## Calculated interlayer binding energy, mean nearest-neighbour distance and layer spacing across sheets that contain antimony

For 6 sheets that contain antimony, we calculated interlayer binding energy, mean nearest-neighbour distance and layer spacing with PET-OMat-S+D3(BJ) as implemented in UPET 0.3.1, and the results are collected below.

<table>
<tr><th>crystal</th><th>form</th><th>binding energy of the two layers (J/m²)</th><th>mean nearest-neighbour distance (Å)</th><th>layer spacing (Å)</th></tr>
<tr><td>NbSbC2</td><td>turned 180°, Sb over C</td><td>0.44</td><td>2.104</td><td>6.9030</td></tr>
<tr><td>Sb2Se3</td><td>turned 180°, Se over a deeper Se</td><td>0.36</td><td>2.831</td><td>9.5634</td></tr>
<tr><td>InSbTeSe2</td><td>parallel, Te over Se</td><td>0.24</td><td>2.844</td><td>10.3641</td></tr>
<tr><td>BiSbSe3</td><td>parallel, Se over Sb</td><td>0.34</td><td>2.858</td><td>9.6813</td></tr>
<tr><td>BiSbTeSe2</td><td>turned 180°, Se over Sb</td><td>0.34</td><td>2.903</td><td>9.8403</td></tr>
<tr><td>Sb2Te2Se</td><td>turned 180°, Se over Te</td><td>0.21</td><td>2.947</td><td>10.7811</td></tr>
</table>

Looking at the interlayer binding energy, NbSbC2 sits at the top with 0.44 J/m², while Sb2Te2Se is at the bottom with 0.21 J/m². The interlayer binding energy and the layer spacing tend to move in opposite directions: where the interlayer binding energy is higher, the layer spacing is mostly smaller. A mean interlayer binding energy of 0.26 J/m² holds for the 3 crystals that contain tellurium, while the rest average 0.38 J/m².